For this exercise, the shear modulus and elastic constant C12 of 10 crystals of space group Pm-3m were calculated with PBE, using VASP, and collected in the table below. Unlike the other columns, the mean atomic mass was not calculated but taken from the chemical formula.

<table>
<tr><th>crystal</th><th>mean atomic mass (u)</th><th>shear modulus (GPa)</th><th>C12 (GPa)</th></tr>
<tr><td>La3InB</td><td>108.47</td><td>23.1</td><td>31</td></tr>
<tr><td>Hf3NbN4</td><td>85.55</td><td>150.2</td><td>110</td></tr>
<tr><td>GaCd3C</td><td>83.79</td><td>11.9</td><td>52</td></tr>
<tr><td>Hf3CrN4</td><td>80.44</td><td>159.7</td><td>111</td></tr>
<tr><td>Ba3CaCl8</td><td>61.31</td><td>9.6</td><td>18</td></tr>
<tr><td>ScIn3N4</td><td>55.68</td><td>99.2</td><td>119</td></tr>
<tr><td>Nb4C3N</td><td>52.71</td><td>196.1</td><td>122</td></tr>
<tr><td>MgNi3C</td><td>42.48</td><td>58.0</td><td>103</td></tr>
<tr><td>ScGa3N4</td><td>38.77</td><td>129.7</td><td>138</td></tr>
<tr><td>ScAl3N4</td><td>22.74</td><td>183.2</td><td>146</td></tr>
</table>

When the crystals were compared by elastic constant C12 and by shear modulus, a higher elastic constant C12 was mostly matched by a higher shear modulus. Comparing ScIn3N4 with Hf3NbN4 gave a counterexample. The elastic constant C12 of ScIn3N4, 119 GPa, was higher than that of Hf3NbN4, 110 GPa, whereas its shear modulus, 99.2 GPa, was lower than the 150.2 GPa found for Hf3NbN4. Taking only the 6 crystals that contain nitrogen, we obtained a mean elastic constant C12 of 124 GPa, compared with 51 GPa for all others.